Calculated maximum gap near the Fermi level and maximum shift of a host atom of point defects in crystals that contain nitrogen

We start with a table of 7 point defects in crystals that contain nitrogen. Its columns show the maximum gap near the Fermi level and maximum shift of a host atom, each calculated with the unnamed code at the r2SCAN+D3(BJ) level.

```
crystal,crystal structure,defect,max. gap near the Fermi level (eV),max. shift of a host atom (Å)
Al2GaN3,Cmc2_1,"Al-on-Ga antisite, cell of 48 atoms",4.081,0.05
SiGe3Sn2N8,R3m,"Sn vacancy (4-fold site), cell of 27 atoms",0.490,0.10
Ga4PN3,P-43m,"P vacancy, cell of 63 atoms",0.392,0.20
Si2GeN4,Imma,"Si vacancy (4-fold site), cell of 55 atoms",1.757,0.25
Y6ScGaN8,C2/m,"Sc-on-Y antisite (site 1 of 3), cell of 32 atoms",0.788,0.35
AgCNO,Cmcm,"C vacancy, cell of 31 atoms",1.120,1.47
AlIn5N6,P3m1,"Al interstitial, cell of 37 atoms",0.588,1.92
```

There is no clear link between the maximum gap near the Fermi level and the maximum shift of a host atom among these crystals. Of the crystals in the table, the Al-on-Ga antisite in Al2GaN3 has the largest maximum gap near the Fermi level, at 4.081 eV, and the P vacancy in Ga4PN3 has the smallest, at 0.392 eV.